For 8 crystals that contain iron I ran revPBE calculations in GPAW 26.7.0. The table shows the resulting degree of spin polarisation near the Fermi level, maximum atomic spin moment, volume per atom and density.

| crystal | structure | degree of spin polarisation (%) | max. spin moment of an atom (μB) | volume per atom (Å³) | density (g/cm³) |
|---|---|---|---|---|---|
| FePt3 | Cu3Au type | 33 | 3.252 | 15.17 | 17.549 |
| CdFeCo2 | Heusler | 62 | 2.798 | 13.56 | 8.761 |
| FeCo | CsCl type | 54 | 2.846 | 11.83 | 8.056 |
| AlFe2Mo | Heusler | 85 | 0.493 | 12.72 | 7.658 |
| VFe | CsCl type | 57 | 1.366 | 12.31 | 7.201 |
| FeAuSe2 | R3m | 48 | 3.209 | 24.99 | 6.823 |
| MgFeCo2 | Heusler | 54 | 2.689 | 12.65 | 6.499 |
| AlFe | CsCl type | 78 | 0.758 | 12.17 | 5.649 |

The degree of spin polarisation near the Fermi level ranges from 33 % for FePt3 up to 85 % for AlFe2Mo. As a rough trend, the entries with a larger maximum atomic spin moment have a lower degree of spin polarisation near the Fermi level. It doesn't hold for every pair. For CdFeCo2 I get a maximum atomic spin moment of 2.798 μB and a degree of spin polarisation near the Fermi level of 62 %, for VFe a maximum atomic spin moment of 1.366 μB and a degree of spin polarisation near the Fermi level of 57 %, so CdFeCo2 has the larger maximum atomic spin moment but its degree of spin polarisation near the Fermi level is higher.